### Crystals of two elements: density of states near the Fermi level, density and mean nearest-neighbour distance

The table below lists the density of states near the Fermi level, density and mean nearest-neighbour distance of 12 crystals of two elements, calculated with WC in GPAW. Unlike the other columns, the mean atomic mass is not calculated but is determined by the formula alone.

| crystal | structure | DOS within 0.2 eV of the Fermi level (states/eV per atom) | density (g/cm³) | mean atomic mass (u) | mean nearest-neighbour distance (Å) |
|---|---|---|---|---|---|
| HfC | P6_3/mmc | 0.09 | 10.82 | 95 | 2.2098 |
| LuH2 | fluorite | 0.19 | 9.65 | 59 | 2.1463 |
| Ag3Sn | Fm-3m | 0.22 | 9.95 | 111 | 2.8833 |
| AgPt | WC type | 0.40 | 15.94 | 151 | 2.7675 |
| MnN | rock salt | 0.60 | 6.83 | 34 | 2.0318 |
| CaPt5 | P6/mmm | 0.61 | 15.62 | 169 | 2.7382 |
| WS3 | ReO3 type | 0.63 | 4.64 | 70 | 2.3229 |
| GaRu | CsCl type | 0.90 | 10.50 | 85 | 2.5985 |
| ZrIr2 | cubic Laves | 0.94 | 15.88 | 159 | 2.7500 |
| Li3La | Fm-3m | 1.23 | 2.58 | 40 | 3.2192 |
| Ta3Al | Pm-3n | 1.43 | 13.75 | 142 | 2.6576 |
| VPt | CsCl type | 1.79 | 13.84 | 123 | 2.6762 |

The density ranges from 2.58 g/cm³ for Li3La to 15.94 g/cm³ for AgPt. A tendency can be observed for the density to be higher in crystals whose mean atomic mass is higher, though not without exceptions. The tendency does not hold for CaPt5 and AgPt. The mean atomic mass is 169 u for CaPt5 and 151 u for AgPt, but the density of CaPt5, 15.62 g/cm³, is lower than the 15.94 g/cm³ of AgPt.